Here are 8 films with (111) faces with their surface energy and work function. Every value comes from an r2SCAN calculation run in VASP 6.6.1.

```
crystal        crystal structure    film  surface energy (J/m²)  work function (eV)
Pt3Rh(111)            Cu3Au type   4.5 Å                    1.8               5.609
TiPt3(111)            Cu3Au type   9.0 Å                    1.9               5.322
Ru(111)                      fcc  10.9 Å                    2.5               4.959
AgAu3(111)            Cu3Au type   9.4 Å                    0.9               4.931
Pd3Sn(111)            Cu3Au type  13.8 Å                    1.3               4.808
In8Ag3Au(111)              Pm-3m   7.6 Å                    0.6               4.005
ThTl3(111)            Cu3Au type   8.2 Å                    0.8               3.785
Ac3La(111)            Cu3Au type   9.4 Å                    0.6               2.963
```

There is a clear tendency here for a higher surface energy to come with a larger work function. Not every crystal fits. Ru(111) has a surface energy of 2.5 J/m² and Pt3Rh(111) one of 1.8 J/m², so the surface energy of Ru(111) is higher. Yet the work function of Ru(111) is smaller: 4.959 eV against 5.609 eV.